**Single layers: ionisation energy and band gap**

These 11 single layers are listed with their ionisation energy and band gap, which we calculated with HSE06@PBE in GPAW 26.7.0. Structure relaxation was done first, with r2SCAN+rVV10, and the values here build on those structures.

| crystal | ionisation energy (eV) | band gap (eV) |
|---|---|---|
| B2O3 | 8.7 | 7.59 |
| Hg2MoO4 | 7.7 | 3.53 |
| PbBr2 | 7.6 | 3.61 |
| SnPHO3 | 6.8 | 5.11 |
| HfSnO3 | 6.2 | 4.67 |
| SnPS3 | 6.2 | 2.34 |
| GeSnS3 | 6.1 | 2.69 |
| TlI | 5.6 | 3.38 |
| MoSe2 | 5.4 | 1.94 |
| MoTe4Br | 5.3 | 1.56 |
| SnPbO2 | 5.3 | 3.40 |

- Sort by band gap and the ionisation energy mostly climbs along, though a few crystals step out of line.
- The trend fails for SnPbO2 and SnPS3. SnPbO2 leads in band gap, 3.40 eV to 2.34 eV, and yet its ionisation energy of 5.3 eV is lower than the 6.2 eV of SnPS3.
- Compare SnPHO3 with Hg2MoO4 as well. The band gap is larger for SnPHO3, 5.11 eV against 3.53 eV, yet the ionisation energy of SnPHO3 is lower: 6.8 eV against 7.7 eV for Hg2MoO4.
- Looking at band gap, the range runs from 1.56 eV for MoTe4Br up to 7.59 eV for B2O3.
- The mean band gap is 4.86 eV for the 5 crystals that contain oxygen and 2.59 eV for all the others.